# Computed volume per atom, Debye temperature and Young's modulus for crystals of space group R-3m

Take 15 crystals of space group R-3m. Their volume per atom, Debye temperature and Young's modulus, as listed below, were obtained from PET-OMAD-S calculations in UPET.

```
crystal,volume per atom (Å³),elastic Debye temperature (K),Young's modulus (GPa)
ZnB12C2,7.71,1289,434.34
MgGeO2,11.22,698,256.19
Ti2PN,11.95,655,254.94
Lu2YB6,11.16,627,364.67
TiTaC2,10.42,609,405.65
ZrHf4C5,12.34,523,381.60
Hf5C2N3,11.73,508,408.61
Sc2AlGa3,17.06,422,140.25
Ge2SeS,20.23,314,89.29
TaNbAs2,17.81,251,103.98
GaSb,28.77,223,60.01
ScCuTe2,23.20,220,61.57
MgHfSb2,24.78,191,55.86
GeBiTe2,28.69,166,48.49
K4ZnAs2,35.51,162,16.67
```

Put the Young's modulus next to the volume per atom. Where the Young's modulus is higher, the volume per atom is mostly smaller. ZrHf4C5 and MgGeO2 break the pattern. The Young's modulus of ZrHf4C5 is higher: 381.60 GPa against 256.19 GPa. But its volume per atom is larger: 12.34 Å³ against 11.22 Å³.

Here is another exception. Hf5C2N3 has the higher Young's modulus, 408.61 GPa against 364.67 GPa for Lu2YB6. Still, its volume per atom is larger: 11.73 Å³ against 11.16 Å³. Look at the 4 crystals that contain carbon. On average their Young's modulus is 407.55 GPa. For the rest it is 131.99 GPa. In the table, ZnB12C2 has the highest Young's modulus. That value is 434.34 GPa. At the other end sits K4ZnAs2, with 16.67 GPa.